## Maximum shift of a host atom, defect formation energy and outward shift of the neighbours of zinc vacancies

Listed are 10 zinc vacancies. For each, maximum shift of a host atom, defect formation energy and outward shift of the neighbours were calculated with PET-OMat-S, using UPET.

| crystal | crystal structure | defect | max. shift of a host atom (Å) | defect formation energy (eV) | mean outward shift of neighbours (Å) |
|---|---|---|---|---|---|
| Mg3ZnO4 | Cmmm | Zn vacancy, cell of 31 atoms | 0.12 | 4.97 | 0.108 |
| CaZn2P2 | P-3m1 | Zn vacancy, cell of 29 atoms | 0.12 | 1.94 | 0.022 |
| NaZnAs | P4/nmm | Zn vacancy, +2.25% biaxial strain in the (001) plane, cell of 23 atoms | 0.10 | 1.25 | 0.008 |
| Zn2Cd3HgSe6 | P3m1 | Zn vacancy (site 1 of 2), cell of 35 atoms | 0.29 | 2.77 | 0.002 |
| MgZn2Cd2Te5 | R3m | Zn vacancy (site 1 of 2), cell of 29 atoms | 0.26 | 2.25 | -0.043 |
| ZnHgSe2 | R3m | Zn vacancy, cell of 27 atoms | 0.27 | 2.59 | -0.058 |
| MgZnSe2 | P3m1 | Zn vacancy, −0.8% biaxial strain in the (0001) plane, cell of 35 atoms | 0.26 | 3.27 | -0.088 |
| MgZn4Te5 | R3m | Zn vacancy (site 3 of 4), cell of 29 atoms | 0.21 | 2.22 | -0.092 |
| ZnSe | wurtzite | Zn vacancy, +2% biaxial strain in the (0001) plane, cell of 35 atoms | 0.10 | 1.61 | -0.102 |
| ZnBeSe2 | P3m1 | Zn vacancy, cell of 35 atoms | 0.20 | 2.71 | -0.146 |

In this table, outward shift of the neighbours does not follow maximum shift of a host atom in any clear way. Crystals that contain selenium (5 entries) have a mean outward shift of the neighbours of -0.078 Å, the others one of 0.001 Å. Outward shift of the neighbours: maximum 0.108 Å for the Zn vacancy in Mg3ZnO4, minimum -0.146 Å for the Zn vacancy in ZnBeSe2.

All defects are neutral, and defect energies are given relative to the pure elements as the source and sink of atoms.